Calculated gap between filled and empty levels and maximum atomic spin moment of point defects in crystals that contain gallium

Calculations with r2SCAN in VASP supply the gap between filled and empty levels and maximum atomic spin moment of the 10 point defects in crystals that contain gallium shown below. These calculations start from structures that had been relaxed with PBE.

| crystal | crystal structure | defect | gap between filled and empty levels (eV) | max. spin moment of an atom (μB) |
|---|---|---|---|---|
| GaBO3 | R-3c | 16.7% N | 1.66 | 0.6 |
| Sc3GaN4 | R-3m | Hg-doped, cell of 32 atoms | 0.00 | 0.1 |
| Sc2AlGaO6 | R3 | Zr-doped, cell of 40 atoms | 0.00 | 0.2 |
| AlGaS3 | C2/m | Ga vacancy, cell of 29 atoms | 0.35 | 0.3 |
| Li2AlGaO4 | C222_1 | Sn-doped, cell of 32 atoms | 0.08 | 0.2 |
| Ga2NiS4 | – | In-doped, sheet, cell of 28 atoms | 1.11 | 1.4 |
| Al2GaN3 | R3 | Sn-doped, cell of 48 atoms | 0.00 | 0.1 |
| Al4GaInN6 | P3m1 | Hg-doped, cell of 36 atoms | 0.00 | 0.2 |
| LiMg6GaO8 | P4/mmm | Au-doped, cell of 32 atoms | 0.17 | 0.5 |
| Sr2TaGaO6 | I4/m | N-doped, cell of 40 atoms | 0.00 | 0.5 |

The 5 crystals that contain aluminium have a mean gap between filled and empty levels of 0.09 eV, while the remaining crystals have a mean of 0.59 eV. The maximum atomic spin moment generally increases with the gap between filled and empty levels. Where the gap between filled and empty levels is larger, the maximum atomic spin moment is for the most part larger too. Compare Sn-doped Li2AlGaO4 and N-doped Sr2TaGaO6: the gap between filled and empty levels is larger for Sn-doped Li2AlGaO4 (0.08 eV against 0.00 eV), whereas the maximum atomic spin moment of Sn-doped Li2AlGaO4 is smaller (0.2 μB against 0.5 μB). This does not follow the tendency.